# Crystals that contain indium: volume per atom, density and formation energy

We calculated the volume per atom, density and formation energy of 6 crystals that contain indium with optB88-vdW, using SIESTA, and list them in the table. The mean atomic mass needs no calculation of the crystal, since it follows from the formula alone.

| crystal | structure | mean atomic mass (u) | volume per atom (Å³) | density (g/cm³) | formation energy (eV/atom) |
|---|---|---|---|---|---|
| AlIn5Sb6 | P3m1 | 110.97 | 35.743 | 5.2 | -0.125 |
| In2SbAs | P3m1 | 106.58 | 33.359 | 5.3 | -0.141 |
| AlIn4N5 | R3m | 55.63 | 15.234 | 6.1 | -0.401 |
| Y2InN3 | P-3m1 | 55.78 | 14.220 | 6.5 | -1.483 |
| Sc2AlInN4 | Cmmm | 35.97 | 11.263 | 5.3 | -1.542 |
| NbInO4 | P-4m2 | 45.29 | 11.649 | 6.5 | -2.409 |

The highest formation energy belongs to AlIn5Sb6 (-0.125 eV/atom) and the lowest to NbInO4 (-2.409 eV/atom). Crystals with a higher formation energy tend to have a larger volume per atom as well. Not every pair fits, however. Compared with NbInO4, Sc2AlInN4 has the higher formation energy, -1.542 eV/atom against -2.409 eV/atom, and still its volume per atom of 11.263 Å³ is smaller than the 11.649 Å³ of NbInO4.